**Summary of volume per atom, density and Fermi velocity for crystals with the rock-salt structure**

This table holds calculated volume per atom, density and Fermi velocity for 8 crystals with the rock-salt structure, obtained with MS2 in VASP.

```
crystal  volume per atom (Å³)  density (g/cm³)  mean Fermi velocity (×10⁵ m/s)
BiSb                   30.919             8.88                             7.5
ErAs                   23.458             8.57                             0.5
CdSe                   22.732             6.99                             3.5
GaAs                   18.321             6.55                             9.9
CdO                    13.142             8.11                             2.2
ZrN                    11.974             7.30                            10.4
HfN                    11.360            14.07                            11.1
BP                      9.775             3.55                            11.1
```

On the whole, the volume per atom fell as the Fermi velocity rose, though not in every case. BiSb and CdO went against this. BiSb had the higher Fermi velocity, 7.5 ×10⁵ m/s against 2.2 ×10⁵ m/s, but its volume per atom, 30.919 Å³, was larger than the 13.142 Å³ of CdO. The smallest volume per atom in the table belonged to BP (9.775 Å³), the largest to BiSb (30.919 Å³).